We calculated the mean nearest-neighbour distance, surface energy and maximum atomic spin moment of 7 films with (100) faces with PBEsol in Quantum ESPRESSO, and the table summarizes the results.

| crystal | crystal structure | film | mean nearest-neighbour distance (Å) | surface energy (J/m²) | max. spin moment of an atom (μB) |
|---|---|---|---|---|---|
| CoRu3(100) | Imm2 | 4.0 Å | 2.411 | 3.377 | 1.668 |
| Co6Pd(100) | C2/m | 7.8 Å | 2.355 | 2.967 | 2.034 |
| FeCo(100) | Cmmm | 7.0 Å | 2.365 | 2.914 | 2.913 |
| Fe2CoNi(100) | I-4m2 | 3.5 Å | 2.340 | 2.695 | 2.840 |
| CaMnO3(100) | Pnma | 10.6 Å | 1.915 | 1.129 | 2.252 |
| CoF2(100) | rutile | 9.2 Å | 1.961 | 0.668 | 2.530 |
| CsCrCl3(100) | C2/m | 12.4 Å | 2.596 | 0.116 | 3.306 |

The surface energy is highest for CoRu3(100) (3.377 J/m²) and lowest for CsCrCl3(100) (0.116 J/m²). The surface energy and the maximum atomic spin moment tend to move in opposite directions here: a higher surface energy usually comes with a smaller maximum atomic spin moment. The trend does not hold for FeCo(100) and CaMnO3(100). The surface energy is 2.914 J/m² for FeCo(100) and 1.129 J/m² for CaMnO3(100), while the maximum atomic spin moment is 2.913 μB and 2.252 μB respectively, so the maximum atomic spin moment of FeCo(100) is larger. Although the surface energy of Co6Pd(100) (2.967 J/m²) is close to that of FeCo(100) (2.914 J/m²), their maximum atomic spin moments differ clearly, at 2.034 μB and 2.913 μB.